**Table of mean nearest-neighbour distance and net spin moment per atom for films that contain copper**

This table covers 13 films that contain copper. Their mean nearest-neighbour distance and net spin moment per atom were obtained from calculations with PBEsol in VASP.

```
crystal        crystal structure                     film  mean nearest-neighbour distance (Å)  net moment per atom (μB)
CoNiCu2(110)                Pmmm                    6.1 Å                               2.4013                      0.54
Co3Cu(001)                     –   8 Å, Cu at the surface                               2.3878                      1.22
CoNiCu(0001)                   –  12 Å, Cu at the surface                               2.4306                      0.74
Ti4CuSi3(100)                  –  13 Å, Cu at the surface                               2.4324                      0.09
MgCuO2(100)               Pmn2_1                    8.3 Å                               1.8936                      0.05
Na2CuF4(010)              P2_1/c                    4.6 Å                               1.9932                      0.14
CoCu(100)                   C2/m                    8.1 Å                               2.3941                      0.81
Ni2CuPt(110)                   –   8 Å, Cu at the surface                               2.4711                      0.41
Co2Cu(11-20)           CdI2 type                    3.7 Å                               2.3213                      1.21
NiCu(11-20)              WC type                    4.9 Å                               2.3809                      0.17
CeCuSb2(100)              P4/nmm                    8.7 Å                               2.7914                      0.14
CoCu4(100)                  C2/m                   11.0 Å                               2.4599                      0.29
MgFeCuMo(110)               P4mm                    5.6 Å                               2.5196                      0.56
```

Among the crystals listed, CeCuSb2(100) has the largest mean nearest-neighbour distance, at 2.7914 Å, and MgCuO2(100) the smallest mean nearest-neighbour distance, at 1.8936 Å. The net spin moment per atom does not follow the mean nearest-neighbour distance in any evident manner here. A close match in mean nearest-neighbour distance between Co3Cu(001) (2.3878 Å) and NiCu(11-20) (2.3809 Å) does not extend to the net spin moment per atom, which is 1.22 μB and 0.17 μB respectively.